# Calculated mean nearest-neighbour distance and formation energy across crystals of space group Fmmm

For 6 crystals of space group Fmmm, the mean nearest-neighbour distance and formation energy listed here were calculated with PBE, using VASP.

```
crystal     mean nearest-neighbour distance (Å)  formation energy (eV/atom)
Si6GeSnO16                               1.8056                      −2.272
CaSi4                                    2.6115                      −0.063
VW4                                      2.6897                      −0.045
W4Mo                                     2.7516                       0.003
CsAuIBr2                                 2.8601                      −0.949
Rb2As3                                   2.9234                      −0.424
```

Across these crystals, the mean nearest-neighbour distance does not follow the formation energy in any evident way. Of the crystals listed, W4Mo has the highest formation energy, 0.003 eV/atom, and Si6GeSnO16 the lowest, −2.272 eV/atom.